The table below lists the densities of states near the Fermi level of 8 crystals that contain nickel, as calculated with PBE in FLEUR. The mean atomic mass listed in the table is obtained from the formula and not from the calculations.

| crystal | mean atomic mass (u) | DOS within 0.2 eV of the Fermi level (states/eV per atom) |
|---|---|---|
| TiAl3Ni2 (P-3m1) | 41.0 | 0.828 |
| Al3CoNiPt (P4mm) | 65.6 | 0.493 |
| InNi2Sb (P2_1) | 88.5 | 0.478 |
| ZrNiSi2 (P4/mmm) | 51.5 | 0.473 |
| LaNiSi2 (Cmcm) | 63.4 | 0.445 |
| LaNi2As2 (P4/nmm) | 81.2 | 0.439 |
| NiSb2 (Pnnm) | 100.7 | 0.431 |
| NiPtSiGe (P2_1) | 88.6 | 0.410 |

A tendency is apparent: where the density of states near the Fermi level is higher, the mean atomic mass is usually lower. This does not hold for Al3CoNiPt and ZrNiSi2. The density of states near the Fermi level is 0.493 states/eV per atom for Al3CoNiPt and 0.473 states/eV per atom for ZrNiSi2, whereas the mean atomic mass is 65.6 u for Al3CoNiPt and 51.5 u for ZrNiSi2, so that the mean atomic mass of Al3CoNiPt is higher. The comparison of InNi2Sb with LaNiSi2 also runs counter to the tendency, since InNi2Sb has a higher density of states near the Fermi level than LaNiSi2, 0.478 states/eV per atom against 0.445 states/eV per atom, but its mean atomic mass of 88.5 u is higher than the 63.4 u found for LaNiSi2. A close match in density of states near the Fermi level does not imply a close match in mean atomic mass. The density of states near the Fermi level of InNi2Sb is 0.478 states/eV per atom and that of ZrNiSi2 is 0.473 states/eV per atom, while the corresponding mean atomic masses are 88.5 u and 51.5 u. The highest density of states near the Fermi level in the table belongs to TiAl3Ni2 (0.828 states/eV per atom). The lowest belongs to NiPtSiGe (0.410 states/eV per atom).